# Computed gap between filled and empty levels, change in volume per atom and distance to the site's neighbours of selected arsenic-doped crystals that contain oxygen

In the table, calculated values of the gap between filled and empty levels, change in volume per atom and distance to the site's neighbours are given for 18 arsenic-doped crystals that contain oxygen. The calculations were performed with the unnamed code at the r2SCAN level.

| crystal | crystal structure | defect | gap between filled and empty levels (eV) | change in volume (%) | mean distance to neighbours (Å) |
|---|---|---|---|---|---|
| Pb3O4 | Pbam | As-doped, cell of 28 atoms | 0.000 | -2.988 | 1.88 |
| WO3 | P4/nmm | As-doped, cell of 32 atoms | 0.000 | -2.233 | 1.78 |
| Ca3SnO | Pm-3m | As-doped, cell of 40 atoms | 0.000 | -1.182 | 3.39 |
| CaSb2O6 | P-31m | As-doped, cell of 72 atoms | 3.648 | -0.874 | 1.86 |
| Sr3SiO | Pnma | As-doped, cell of 40 atoms | 0.000 | -0.452 | 3.40 |
| Bi2SeO2 | I4/mmm | As-doped, cell of 45 atoms | 1.065 | 0.138 | 1.95 |
| Ti4Bi2O11 | C2/m | As-doped, cell of 51 atoms | 2.636 | 0.241 | 2.26 |
| BiVO4 | I4_1/a | As-doped, cell of 24 atoms | 2.424 | 1.006 | 2.52 |
| SrRuP2O8 | C2/m | As-doped, cell of 36 atoms | 0.412 | 1.277 | 1.69 |
| V2O5 | Pmmn | As-doped, cell of 28 atoms | 0.000 | 2.483 | 1.72 |
| Ga2O3 | C2/m | As-doped, cell of 30 atoms | 2.139 | 2.539 | 1.95 |
| SiO2 | P4_2/mnm | As-doped, cell of 24 atoms | 0.000 | 4.618 | 1.92 |
| Ba3ZnN2O | P4/mmm | As-doped, cell of 28 atoms | 0.988 | 4.970 | 2.18 |
| ZnAlNO | Pca2_1 | As-doped, cell of 32 atoms | 1.918 | 5.161 | 2.29 |
| TiO2 | Pnma | As-doped, cell of 24 atoms | 0.000 | 6.159 | 2.48 |
| ZrSiO4 | I4_1/a | As-doped, cell of 24 atoms | 0.970 | 7.567 | 2.25 |
| Ba5Ta4O15 | P-3m1 | As-doped, cell of 24 atoms | 0.000 | 7.652 | 2.53 |
| Li2O | Pnma | As-doped, cell of 48 atoms | 0.831 | 9.537 | 2.39 |

No systematic dependence of the distance to the site's neighbours on the gap between filled and empty levels can be discerned from these data. When the crystals are divided according to whether they contain bismuth, mean gaps between filled and empty levels of 2.042 eV (for the 3 that do) and 0.727 eV (for the others) are found.